### Volume per atom, elastic constant C44 and maximum zone-centre phonon frequency without LO shift in a set of crystals that contain boron

Calculations with rVV10, performed in the unnamed code, provide the volume per atom, elastic constant C44 and maximum zone-centre phonon frequency without LO shift of the 6 crystals that contain boron tabulated below. The mean atomic mass in the table is not a calculated result but follows directly from the chemical formula.

| crystal | structure | volume per atom (Å³) | C44 (GPa) | max. phonon at Γ, no LO shift (cm⁻¹) | mean atomic mass (u) |
|---|---|---|---|---|---|
| B6AsN5 | R32 | 10.879 | 1 | 1419.10 | 17.48 |
| B6PN5 | R32 | 10.518 | 2 | 1410.64 | 13.82 |
| InBPN | P-6m2 | 18.212 | 2 | 718.09 | 42.65 |
| BN | P6_3/mmc | 9.168 | 3 | 1329.66 | 12.41 |
| B3AsN2 | P6_3/mmc | 12.507 | 3 | 1388.56 | 22.56 |
| GaBP2 | P-6m2 | 21.280 | 5 | 588.26 | 35.62 |

The data suggest an inverse link between elastic constant C44 and maximum zone-centre phonon frequency without LO shift, in the sense that a lower maximum zone-centre phonon frequency without LO shift is mostly found together with a higher elastic constant C44. The trend does not hold for all pairs. The elastic constant C44 of B3AsN2 is higher than that of InBPN (3 GPa against 2 GPa), but its maximum zone-centre phonon frequency without LO shift is higher (1388.56 cm⁻¹ against 718.09 cm⁻¹). The highest elastic constant C44 in the table belongs to GaBP2 (5 GPa), whereas the lowest elastic constant C44 is found for B6AsN5 (1 GPa).